**Crystals that contain strontium and their refractive index, volume per atom and birefringence**

Below are 8 crystals that contain strontium. Their refractive index, volume per atom and birefringence were calculated with r2SCAN+D3(BJ)-ATM. The program was the unnamed code.

| crystal | structure | long-wavelength refractive index | volume per atom (Å³) | birefringence, extraordinary less ordinary index |
|---|---|---|---|---|
| SrCl2 | fluorite | 1.7 | 28.126 | 0.000 |
| SrO | rock salt | 1.9 | 17.019 | 0.000 |
| Sr2HfSnO6 | Fm-3m | 2.0 | 13.580 | 0.000 |
| Sr2LaNbO6 | Fm-3m | 2.1 | 15.837 | 0.000 |
| SrTiO3 | R-3 | 2.1 | 13.117 | -0.199 |
| SrCaTi2O6 | R3 | 2.1 | 12.509 | -0.216 |
| SrTiO3 | I4/mcm | 2.4 | 11.837 | 0.003 |
| SrCaTi2O6 | I-42m | 2.4 | 11.466 | 0.011 |

Compare the refractive index with the volume per atom. Where the refractive index is higher, the volume per atom tends to be smaller. Compare Sr2LaNbO6 with Sr2HfSnO6. Sr2LaNbO6 has a refractive index of 2.1, Sr2HfSnO6 one of 2.0. Still, Sr2LaNbO6 has a larger volume per atom, with 15.837 Å³ against 13.580 Å³.

SrCl2 has the largest volume per atom, with 28.126 Å³. SrCaTi2O6 (I-42m) has the smallest, with 11.466 Å³. Group the crystals by whether they contain titanium. There are 4 that do, with a mean volume per atom of 12.232 Å³. The others have a mean volume per atom of 18.640 Å³.